**Lattice parameter a and band gap in a set of crystals of space group I-42m that contain oxygen**

Here are 16 crystals of space group I-42m that contain oxygen. For each one the table gives the lattice parameter a and band gap. These are calculated values, from LDA runs in CP2K 2026.2.

| crystal | a (Å) | band gap (eV) |
|---|---|---|
| K3VO4 | 5.45 | 3.7 |
| LaTi2O6 | 5.38 | 0.0 |
| ZrAl2PbO6 | 5.16 | 1.8 |
| Al2SnPbO6 | 5.28 | 0.4 |
| RbLaSn2O6 | 5.63 | 1.5 |
| TiAl2PbO6 | 5.16 | 0.8 |
| Zr3SnO8 | 5.04 | 4.0 |
| YTi2AgO6 | 5.25 | 1.3 |
| ZrSn3O8 | 5.00 | 2.0 |
| Cs3VO4 | 5.95 | 3.2 |
| Zn2AlAgO4 | 4.73 | 0.2 |
| Ti2InAgO6 | 5.29 | 1.0 |
| AlCd2AgO4 | 5.01 | 0.0 |
| Na3VO4 | 4.91 | 3.9 |
| KLaSn2O6 | 5.58 | 1.8 |
| LaYSc2O6 | 5.54 | 3.1 |

Cs3VO4 has the largest lattice parameter a in the table, at 5.95 Å. Zn2AlAgO4 has the smallest lattice parameter a, at 4.73 Å. Knowing the lattice parameter a of a crystal here does not help to guess its band gap. The mean lattice parameter a is 5.53 Å for the 4 crystals that contain lanthanum, and 5.19 Å for the rest.